This table gives calculated values of the density of states near the Fermi level and work function for 12 films that contain gold. The calculations were carried out with r2SCAN in VASP. Structural relaxation was done separately, with PBE, before the properties were calculated.

```
crystal          crystal structure                     film  DOS within 0.2 eV of the Fermi level (states/eV per atom)  work function (eV)
Mg2ScAu(0001)                    –   8 Å, Sc at the surface                                                      0.555               2.373
NiAuSn2(11-20)               P-3m1                    6.3 Å                                                      0.544               4.371
LaAl3Au(100)                  I4mm                    8.8 Å                                                      0.576               4.081
Zr10Zn3Au2(100)                  –   8 Å, Au at the surface                                                      1.071               3.574
Ni3Au3Pd2(111)                   –   8 Å, Au at the surface                                                      0.816               5.286
Ga2InAu2(0001)            P6_3/mmc                    6.6 Å                                                      0.381               4.178
CrAu4(110)                    I4/m                   13.9 Å                                                      0.361               4.922
InAu(110)                   P4/mmm                   10.7 Å                                                      0.284               4.428
AuSn2(100)                    Pbca                    7.1 Å                                                      0.424               4.139
ScAuGe(11-20)               P6_3mc                    4.4 Å                                                      0.312               4.293
CoAuAs2(11-20)               P-3m1                    7.7 Å                                                      0.584               5.028
Nb2Au5(001)                      –  12 Å, Nb at the surface                                                      1.412               4.577
```

In this set, Nb2Au5(001) stands at the top in density of states near the Fermi level, with 1.412 states/eV per atom, and InAu(110) at the bottom, with 0.284 states/eV per atom. For the crystals listed, the work function and the density of states near the Fermi level appear to vary independently of each other.